For 11 sheets that contain chlorine, the ionisation energy, minimum direct gap and electron affinity were obtained from r2SCAN+rVV10 calculations in VASP and are collected in the following table. The atomic positions and cell parameters had been optimized with PBE+D3(BJ) before these calculations were performed.

| crystal | form | ionisation energy (eV) | minimum direct gap (eV) | electron affinity (eV) |
|---|---|---|---|---|
| MgCl2 | single layer | 8.621 | 6.980 | 1.641 |
| Mg2BrCl3 | 2 layers | 8.217 | 6.253 | 1.964 |
| AlCl3 | 3 layers | 8.161 | 5.986 | 2.239 |
| ZnCl2 | 2 layers | 8.189 | 5.089 | 3.107 |
| MgCdCl4 | single layer | 8.294 | 4.928 | 3.396 |
| CdCl2 | turned 180°, Cl over a deeper Cl | 8.371 | 4.379 | 3.992 |
| ScCl3 | 4 layers | 8.445 | 4.295 | 4.249 |
| LiBiCl4 | single layer | 7.756 | 3.581 | 4.456 |
| ZrHfN2Cl2 | single layer | 6.931 | 2.622 | 4.561 |
| HfNCl | single layer | 6.416 | 2.593 | 3.823 |
| CuCl | 4 layers | 5.961 | 2.528 | 3.434 |

A larger minimum direct gap is generally accompanied by a higher ionisation energy, although the trend is not strict. Contrary to this tendency, AlCl3 has a larger minimum direct gap than ScCl3 (5.986 eV against 4.295 eV), while its ionisation energy is lower (8.161 eV against 8.445 eV). A further exception is found for Mg2BrCl3 and CdCl2. Although the minimum direct gap of Mg2BrCl3 is larger (6.253 eV against 4.379 eV), its ionisation energy is lower (8.217 eV against 8.371 eV). The lowest ionisation energy is obtained for CuCl, with 5.961 eV, and the highest for MgCl2, with 8.621 eV. For the 3 crystals that contain magnesium, the ionisation energy averages 8.377 eV, against 7.529 eV for all other entries.